### Crystals of space group P2/m: band gaps

For 16 crystals of space group P2/m, the band gaps were calculated with HSE06 using VASP 6.6.1, and the results are given below. The geometries had been relaxed with a different method, r2SCAN, prior to these calculations. The mean atomic mass required no calculation. It was determined from the formula of each crystal.

| crystal | mean atomic mass (u) | band gap (eV) |
|---|---|---|
| Sc4Sb2AsP | 66.16 | 0.00 |
| TaNbSe5 | 95.53 | 0.00 |
| TiPdTe2S2 | 78.93 | 0.00 |
| Cd8SeS7 | 75.17 | 0.89 |
| Y4Sb2AsP | 88.13 | 0.00 |
| PtSnO4 | 62.96 | 1.53 |
| Y6ScAlN8 | 44.84 | 1.16 |
| AlCuSO | 34.65 | 1.62 |
| Sc2AlInN4 | 35.97 | 2.58 |
| Al7Ni5Pt2 | 62.32 | 0.00 |
| Y2Sc2AlInN6 | 41.13 | 1.84 |
| YScIn2N4 | 52.44 | 2.84 |
| HfPdTe2S2 | 100.70 | 0.00 |
| Pb8SeS7 | 122.56 | 0.89 |
| ScAlIn2N4 | 44.70 | 2.03 |
| Sc2AlIn3N6 | 45.45 | 2.05 |

Although PtSnO4 and Al7Ni5Pt2 were nearly matched in mean atomic mass (62.96 u against 62.32 u), the band gap came out at 1.53 eV for PtSnO4 and 0.00 eV for Al7Ni5Pt2. As a tendency, the band gap was smaller for crystals with a higher mean atomic mass. YScIn2N4 was an exception when compared with AlCuSO. Its mean atomic mass was higher, 52.44 u against 34.65 u, and yet its band gap was larger, 2.84 eV against 1.62 eV. The comparison of Pb8SeS7 with Sc4Sb2AsP gave another exception. Pb8SeS7 had the higher mean atomic mass, at 122.56 u against 66.16 u, and yet its band gap was larger, at 0.89 eV against 0.00 eV. Of the entries, 5 contain indium. Their mean band gap was 2.27 eV, compared with 0.55 eV for the others.